The degree of spin polarisation near the Fermi level and net spin moment per atom listed here for 8 crystals with the cubic perovskite structure are calculated values (PBEsol, FLEUR MaX-R8.1). Structures were relaxed beforehand with r2SCAN.

```
crystal  degree of spin polarisation (%)  net moment per atom (μB)
CrPbO3                             99.70                      0.40
BiFeO3                             56.83                      0.60
LaFeO3                             53.84                      0.62
RuBiO3                             39.24                      0.19
LaMnO3                             25.83                      0.72
BaFeO3                             16.13                      0.71
SrRuO3                             10.89                      0.29
BaRuO3                              5.69                      0.30
```

The degree of spin polarisation near the Fermi level is highest for CrPbO3 (99.70 %) and lowest for BaRuO3 (5.69 %). Here the net spin moment per atom gives no clear indication of the degree of spin polarisation near the Fermi level.